Minimum direct gap, volume per atom and effective electron mass of crystals that contain oxygen

Here are the minimum direct gap, volume per atom and effective electron mass for 8 crystals that contain oxygen. All values were calculated with PBE, using the unnamed code.

| crystal | structure | minimum direct gap (eV) | volume per atom (Å³) | electron mass (mₑ) |
|---|---|---|---|---|
| MgBe3O4 | I-42m | 5.70 | 8.132 | 0.5 |
| Li2TaAsO6 | R-3 | 3.12 | 9.863 | 0.7 |
| ScAlSi2O7 | C2 | 4.64 | 10.732 | 1.7 |
| Cd4SiGeSn2O12 | R-3 | 0.89 | 11.392 | 0.2 |
| BaCaHfTiO6 | F-43m | 2.50 | 13.345 | 0.7 |
| TiSnPb2O6 | P4mm | 2.07 | 13.854 | 0.5 |
| Si2GeSn3O12 | P2 | 1.98 | 14.934 | 0.4 |
| Ge3Se2O4 | C2 | 1.17 | 20.459 | 0.3 |

Of all the crystals here, MgBe3O4 has the largest minimum direct gap (5.70 eV), while Cd4SiGeSn2O12 has the smallest (0.89 eV). Looking down the columns, the crystals with the larger minimum direct gap usually also have the larger effective electron mass. This does not hold for MgBe3O4 and Li2TaAsO6. Although MgBe3O4 has a larger minimum direct gap, 5.70 eV against 3.12 eV, its effective electron mass of 0.5 mₑ is smaller than the 0.7 mₑ of Li2TaAsO6.